This table gives minimum direct gap and ionisation energy for 7 films that contain tellurium. The values are not measured. They were calculated with r2SCAN+D4, using VASP. All structures had first been relaxed with PBE. The properties were then calculated with another method.

```
crystal             crystal structure                    film  minimum direct gap (eV)  ionisation energy (eV)
MgTe(10-10)                  wurtzite                  16.0 Å                      3.0                   6.106
MgCd2Te3(11-20)                  P3m1                   7.0 Å                      2.2                   5.680
Cd2HgTe3(100)                   I-4m2                   4.7 Å                      1.7                   5.532
Li2Ga2TeSe3(11-20)                  –  8 Å, Te at the surface                      1.6                   5.943
Zn4HgTeSe4(100)                  Imm2                   8.4 Å                      1.5                   5.666
Cd3Te2Se(010)                    Imm2                  20.6 Å                      1.3                   5.620
Ag2Te(010)                     P2_1/c                   9.1 Å                      0.9                   4.942
```

MgTe(10-10) has the highest ionisation energy, 6.106 eV. Ag2Te(010) has the lowest, 4.942 eV. Crystals with a larger minimum direct gap mostly have a higher ionisation energy as well. This is a tendency, not a strict rule. Cd2HgTe3(100) and Zn4HgTeSe4(100) do not follow this tendency. Cd2HgTe3(100) has the larger minimum direct gap (1.7 eV against 1.5 eV), but its ionisation energy is lower (5.532 eV against 5.666 eV).